Computed formation energy and lattice parameter b for crystals of space group P2_1/m that contain niobium

For 7 crystals of space group P2_1/m that contain niobium, the table gives the formation energy and lattice parameter b as obtained from PET-OMAD-S calculations carried out with UPET 0.3.1.

```
crystal    formation energy (eV/atom)  b (Å)
NbW                            -0.024  4.527
Nb2Se3                         -0.904  3.403
TaNbSe3                        -0.856  3.382
NbMo                           -0.066  4.503
Nb4CN                          -0.752  3.104
TaNb                           -0.001  4.618
Zr2TaNbN4                      -1.638  3.047
```

Crystals with a larger lattice parameter b tend to have a higher formation energy as well, although the trend is not without exceptions. Nb2Se3 and Nb4CN show that the rule can fail. The lattice parameter b is larger for Nb2Se3 (3.403 Å) than for Nb4CN (3.104 Å), whereas the formation energy is lower for Nb2Se3 (-0.904 eV/atom) than for Nb4CN (-0.752 eV/atom). The formation energy ranges from -1.638 eV/atom for Zr2TaNbN4 to -0.001 eV/atom for TaNb. Although the lattice parameter b is almost equal for Nb4CN (3.104 Å) and Zr2TaNbN4 (3.047 Å), the formation energy differs markedly, -0.752 eV/atom against -1.638 eV/atom.